# Overview of the calculated longitudinal speed of sound and density of crystals of space group P2_1/c

Listed below are the longitudinal speed of sound and density of 13 crystals of space group P2_1/c, as calculated with PET-OMat-S using UPET 0.3.1.

```
crystal  longitudinal speed of sound (km/s)  density (g/cm³)
TiNbS4                                 5.90             3.79
K2SnI6                                 1.48             3.92
SrVAs2                                 3.33             4.38
VO2                                    8.53             4.74
BaPbS2                                 2.99             5.32
Mn2AsP                                 6.43             6.84
CrCoTe4                                4.47             7.73
Pd2SiGe                                4.81             8.20
IrMoO4                                 6.27             8.53
CoAuTe4                                3.20             8.70
NiPtAs4                                4.85             8.80
TaIrO4                                 5.95            10.39
PdIrGe2                                4.47            11.34
```

- Within this set, the densities and longitudinal speeds of sound show no evident correlation.
- Comparable values of the density are obtained for IrMoO4 and CoAuTe4 (8.53 g/cm³ and 8.70 g/cm³). Their longitudinal speeds of sound, however, are clearly different: 6.27 km/s for IrMoO4 and 3.20 km/s for CoAuTe4.
- The highest density in the table is found for PdIrGe2, at 11.34 g/cm³, and the lowest for TiNbS4, at 3.79 g/cm³.